With PBEsol in VASP, the maximum gap near the Fermi level and change in volume per atom were calculated for 13 point defects in crystals that contain magnesium. The table collects the results.

```
crystal    crystal structure                                                                 defect  max. gap near the Fermi level (eV)  change in volume (%)
MgTiO3                   R-3                                                               12.5% Nb                               3.576                  1.10
MgSiO3                  C2/c                                                                8.33% N                               2.824                  1.36
MgZnO2                P4/mmm    Li-doped, −1.5% biaxial strain in the (001) plane, cell of 32 atoms                               2.177                 -0.92
Mg4ZnO5                 C2/m                                                                  20% F                               1.786                  8.41
Mg3TeSeS                Imm2                                             Br-doped, cell of 30 atoms                               1.720                  2.79
Mg2Zn3O5                  Cm                                             Al-doped, cell of 30 atoms                               1.598                  0.05
MgO2                    R-3m                                             Sc-doped, cell of 24 atoms                               1.510                  2.95
MgSiN2                  P3m1                                             In-doped, cell of 36 atoms                               1.334                  2.26
MgCdTe2                  R3m  As-doped, +0.75% biaxial strain in the (0001) plane, cell of 28 atoms                               1.100                 -0.85
MgZn2O3                 P3m1                                             Ag-doped, cell of 36 atoms                               1.014                  1.49
Mg3CdO4               P4/mmm      Fe-doped, −2% biaxial strain in the (001) plane, cell of 32 atoms                               0.892                  0.24
MgFe2SnO6                 R3                                             Bi-doped, cell of 40 atoms                               0.549                  3.43
MgZn5O6                 P3m1                                                               6.67% Ga                               0.537                  0.67
```

Sorting the entries by maximum gap near the Fermi level does not put them in any recognisable order of change in volume per atom. Of all entries, MgTiO3 with 12.5% Nb has the largest maximum gap near the Fermi level (3.576 eV) and MgZn5O6 with 6.67% Ga the smallest (0.537 eV).